**Computed minimum direct gap, surface energy, mean nearest-neighbour distance and ionisation energy of selected films that contain aluminium**

For 12 films that contain aluminium, the minimum direct gap, surface energy, mean nearest-neighbour distance and ionisation energy were calculated with LDA, using Quantum ESPRESSO, and are summarised in the table.

```
crystal             crystal structure    film  minimum direct gap (eV)  surface energy (J/m²)  mean nearest-neighbour distance (Å)  ionisation energy (eV)
Al2O3(100)                       C2/m   5.7 Å                    4.442                   0.86                                 1.78                     7.3
AlGaO3(001)                      C2/m  11.0 Å                    1.741                   2.37                                 1.83                     7.1
ScAlN2(11-20)                     R3m   6.5 Å                    2.046                   1.74                                 1.88                     4.6
Al2CO(11-20)                    P-6m2   5.1 Å                    2.432                   1.54                                 1.92                     5.1
YSc2AlN4(11-20)                   R3m   6.3 Å                    1.448                   2.41                                 2.00                     3.7
YScAlN3(11-20)                   P3m1   9.5 Å                    1.247                   2.25                                 2.03                     3.4
Sc3AlInN5(110)                   I4mm   6.6 Å                    1.077                   1.23                                 2.09                     4.1
Sc2AlIn3N6(010)                  C2/m  14.3 Å                    0.699                   2.12                                 2.12                     4.3
Al2Ga3As2P3(11-20)                R3m   5.8 Å                    0.359                   0.99                                 2.35                     5.5
Al4InSbAs4(010)                  Imm2   4.1 Å                    1.432                   0.67                                 2.43                     5.3
AlInSbAs(11-20)                  P3m1   8.5 Å                    1.343                   0.45                                 2.53                     5.1
AlSb(110)                 zinc blende  19.5 Å                    1.166                   0.71                                 2.63                     5.0
```

The largest minimum direct gap in the table is found for Al2O3(100) (4.442 eV), the smallest for Al2Ga3As2P3(11-20) (0.359 eV). A larger mean nearest-neighbour distance mostly goes with a smaller minimum direct gap.

The tendency does not hold for Al4InSbAs4(010) compared with Sc3AlInN5(110). With mean nearest-neighbour distance values of 2.43 Å and 2.09 Å, their minimum direct gaps are 1.432 eV and 1.077 eV, so the minimum direct gap of Al4InSbAs4(010) is larger. The 3 crystals that contain oxygen have a mean minimum direct gap of 2.872 eV, the others one of 1.202 eV.